The following table reports calculated median optical transition energy, lattice parameter a and formation energy for 7 crystals of space group R-3. The calculations were made with HSE06, and VASP 6.6.1 was used throughout.

| crystal | median optical transition energy (eV) | a (Å) | formation energy (eV/atom) |
|---|---|---|---|
| La2ScAlO6 | 10.5 | 5.5692 | −3.595 |
| La2AlGaO6 | 10.9 | 5.4462 | −3.170 |
| LiVO3 | 7.9 | 4.8814 | −2.416 |
| Ba2BiSbO6 | 9.1 | 6.0681 | −2.097 |
| VCuO3 | 3.4 | 4.9373 | −1.777 |
| VAgO3 | 6.5 | 5.0253 | −1.716 |
| VAuO3 | 5.4 | 4.9682 | −1.408 |

The values of median optical transition energy lie between 3.4 eV, found for VCuO3, and 10.9 eV, found for La2AlGaO6. Crystals with a higher formation energy tend, on the whole, to have a lower median optical transition energy. An exception is found in La2AlGaO6 and La2ScAlO6. The formation energy of La2AlGaO6 is higher (−3.170 eV/atom against −3.595 eV/atom), but its median optical transition energy, at 10.9 eV, is higher than that of La2ScAlO6, at 10.5 eV. The series VCuO3 3.4 eV, VAgO3 6.5 eV, VAuO3 5.4 eV differs in one element only, taken successively down a group, but the median optical transition energy does not change monotonically. A mean median optical transition energy of 5.8 eV is found for the 4 crystals that contain vanadium, and one of 10.2 eV for all other crystals in the table.